For 9 crystals that contain tin, the formation energy, density and effective electron mass were calculated at the PBE level using VASP. The results are collected in the following table.

```
crystal             formation energy (eV/atom)  density (g/cm³)  electron mass (mₑ)
GeSn2N4 (P2_1/m)                         0.245              5.5               0.108
ZrHf2SnO8 (Amm2)                        -2.981              8.3               0.634
SrLa2SnO6 (R32)                         -2.563              5.3               0.538
Sr2TiSnO6 (Pmm2)                        -2.663              5.5               0.413
LaNbSn2O6 (C2/m)                        -2.247              5.9               0.408
Hf2Sn2TeSe4S3 (P1)                      -0.634              4.5               0.605
SrSn2PbO6 (Pmm2)                        -1.774              7.4               0.227
SiGeSnN4 (Cm)                           -0.118              6.1               0.184
Si3SnO8 (Cmmm)                          -2.263              5.0               0.337
```

A higher formation energy mostly goes with a smaller effective electron mass in this table. An exception: Hf2Sn2TeSe4S3 has a higher formation energy than Si3SnO8 (-0.634 eV/atom and -2.263 eV/atom), but the effective electron mass of Hf2Sn2TeSe4S3, 0.605 mₑ, is larger than that of Si3SnO8, 0.337 mₑ. The effective electron mass is largest for ZrHf2SnO8 and smallest for GeSn2N4, at 0.634 mₑ and 0.108 mₑ respectively.